**Lattice parameter a and reflectance at 589 nm across a set of crystals of space group Pm-3m**

For 12 crystals of space group Pm-3m, the table gives lattice parameter a and reflectance at 589 nm as calculated with r2SCAN in VASP.

| crystal | a (Å) | reflectance at 589 nm (%) |
|---|---|---|
| Cd3HgS4 | 5.479 | 28 |
| Zn3PbSe4 | 5.571 | 47 |
| Ca3SnO | 4.829 | 28 |
| Mg4Se3O | 5.245 | 18 |
| ZrV3N4 | 4.262 | 61 |
| Zr3VN4 | 4.526 | 60 |
| CdHg3S4 | 5.514 | 33 |
| Ca3SiO | 4.707 | 28 |
| ZnPb3Se4 | 6.015 | 49 |
| Lu3ScSb4 | 6.032 | 41 |
| NbCo2Ag | 6.044 | 61 |
| Mg4SeO3 | 4.639 | 11 |

Taking the 4 crystals that contain oxygen as one group, their mean reflectance at 589 nm is 21 %, against 48 % for the rest. Comparing the lattice parameter a with the reflectance at 589 nm row by row gives no clear pattern.